# Table of volume per atom and Debye temperature for crystals that contain tantalum

We consider 11 crystals that contain tantalum. Their volume per atom and Debye temperature were calculated with MACE 0.3.16 at the MACE-MPA-0 level and are listed below.

```
crystal,structure,volume per atom (Å³),elastic Debye temperature (K)
TaMo7,C2/m,16.00,420.4
Ti2TaNbCu2Ru2,Pmm2,15.04,290.2
TaAlCu,Cmmm,14.96,321.4
TaWSi2Ge2,P4mm,14.85,456.3
Ta4Si3C,Pm-3m,14.84,400.2
Ta2WSi6,C222,14.06,590.5
TaNbCr2O8,C222,12.51,483.8
TaVO4,P2_1/c,11.54,532.4
TaGaO4,P2/c,10.99,479.3
TaMo2CN2,Amm2,10.34,583.1
TaVC2,P2/m,10.21,638.7
```

The volume per atom is largest for TaMo7, at 16.00 Å³, and smallest for TaVC2, at 10.21 Å³. On the whole, the crystals with the higher Debye temperature are those with the smaller volume per atom. Not every pair follows this pattern. For Ta2WSi6 the Debye temperature is 590.5 K and for TaGaO4 it is 479.3 K, so Ta2WSi6 has the higher Debye temperature, yet the volume per atom of Ta2WSi6, 14.06 Å³, is larger than the 10.99 Å³ of TaGaO4. The 3 crystals that contain oxygen have a mean volume per atom of 11.68 Å³, while the others have one of 13.79 Å³.